# The work function and density of states near the Fermi level of films that contain carbon

The work function and density of states near the Fermi level of 6 films that contain carbon are shown below. They were computed with GPAW at the revPBE level. Before the calculations, all structures were relaxed with PBE.

```
crystal            crystal structure    film  work function (eV)  DOS within 0.2 eV of the Fermi level (states/eV per atom)
Si3GeSn2C4(11-20)               P3m1   5.2 Å                 4.5                                                       0.27
TaAlSiC(11-20)                   R3m   7.6 Å                 4.0                                                       0.21
NbC(110)                 zinc blende   6.8 Å                 3.8                                                       0.32
TaNbC2(10-10)                   R-3m   5.5 Å                 4.0                                                       0.36
TaSiC2(11-20)                   P3m1   9.7 Å                 3.8                                                       0.31
YCoC2(010)                      Amm2  11.3 Å                 4.0                                                       0.39
```

No clear link between the density of states near the Fermi level and the work function appears in these data. The lowest density of states near the Fermi level is found for TaAlSiC(11-20), with 0.21 states/eV per atom. The highest is found for YCoC2(010), with 0.39 states/eV per atom.